Table of maximum atomic spin moments for crystals that contain platinum

For 17 crystals that contain platinum, the maximum atomic spin moments were calculated at the optB86b-vdW level using VASP 6.6.1. The results are collected in the following table. The crystal structures were relaxed beforehand with PBEsol. Note on the columns: the mean atomic mass is obtained from the formula, not from the calculations.

| crystal | structure | max. spin moment of an atom (μB) | mean atomic mass (u) |
|---|---|---|---|
| Fe3Co2Pt | P-3m1 | 2.7 | 80.08 |
| CoCu9Pt2 | P4/mmm | 1.4 | 85.08 |
| MnFeCoPt | P4mm | 3.4 | 91.20 |
| Ni3Pt | Cmmm | 0.8 | 92.79 |
| Ni3Pt | Cu3Au type | 0.7 | 92.79 |
| Co3Pt | Cmmm | 1.8 | 92.97 |
| Ti2CoCu2Pt2Ru | Pmmm | 0.0 | 96.62 |
| Co2Pt3Ru2Si2Ge2 | P3m1 | 1.3 | 100.61 |
| Al2Co3Pt3 | Fmmm | 1.5 | 102.00 |
| Fe2Pt | R32 | 2.7 | 102.26 |
| Ni2Pt | Immm | 0.7 | 104.16 |
| Cr2PtW | Ama2 | 0.8 | 120.73 |
| FePt | R-3m | 2.5 | 125.46 |
| CoNiPt2 | Cmmm | 1.8 | 126.95 |
| MnPt3 | Cu3Au type | 3.7 | 160.04 |
| FePt3 | R-3m | 2.9 | 160.27 |
| CrPt2W5 | P-4m2 | 0.8 | 170.17 |

The maximum atomic spin moment ranges from 0.0 μB for Ti2CoCu2Pt2Ru to 3.7 μB for MnPt3. Within this set, the mean atomic mass does not follow the maximum atomic spin moment in any clear way. Split the table into the 5 crystals that contain iron and the rest. The mean maximum atomic spin moment is 2.8 μB for the first group and 1.3 μB for the second.